Table of electron affinity, mean nearest-neighbour distance, surface energy and band gap for films with (11-20) faces

For 11 films with (11-20) faces, I calculated the electron affinity, mean nearest-neighbour distance, surface energy and band gap with PBE in GPAW 26.7.0, and the results are in the table below.

```
crystal            crystal structure    film  electron affinity (eV)  mean nearest-neighbour distance (Å)  surface energy (J/m²)  band gap (eV)
Al2SbAs(11-20)                   R3m  10.6 Å                   4.416                                 2.52                  0.556            0.6
InBP2(11-20)                    P3m1   3.7 Å                   4.362                                 2.04                  0.057            0.9
Cd2SeS(11-20)                   P3m1   8.6 Å                   4.313                                 2.54                  0.257            1.7
CuAgCl2(11-20)                  P3m1   5.9 Å                   4.043                                 2.33                 -0.011            1.5
ZnSnAs2(11-20)                  P3m1   4.2 Å                   4.001                                 2.48                  0.369            1.3
Ga3Sb2As(11-20)                 P3m1   4.3 Å                   3.869                                 2.55                  0.358            1.1
Cs2GaAgCl6(11-20)              P-3m1  11.1 Å                   3.408                                 2.62                  0.122            2.2
SrCuP(11-20)                P6_3/mmc   6.2 Å                   3.331                                 2.53                  0.932            0.4
Na3BrCl2(11-20)                P-6m2   8.0 Å                   2.366                                 2.73                  0.216            4.2
K4BeAsP(11-20)                   R3m  14.2 Å                   2.297                                 2.72                  0.311            0.4
CsMgCl3(11-20)              P6_3/mmc  11.2 Å                   2.194                                 2.70                  0.146            4.6
```

Where the mean nearest-neighbour distance is larger, the electron affinity tends to be smaller. Al2SbAs(11-20) doesn't follow this. Its mean nearest-neighbour distance is larger than that of CuAgCl2(11-20) (2.52 Å against 2.33 Å), yet its electron affinity, 4.416 eV, is larger than the 4.043 eV of CuAgCl2(11-20). Na3BrCl2(11-20) has the largest mean nearest-neighbour distance in the table, at 2.73 Å, and InBP2(11-20) the smallest, at 2.04 Å.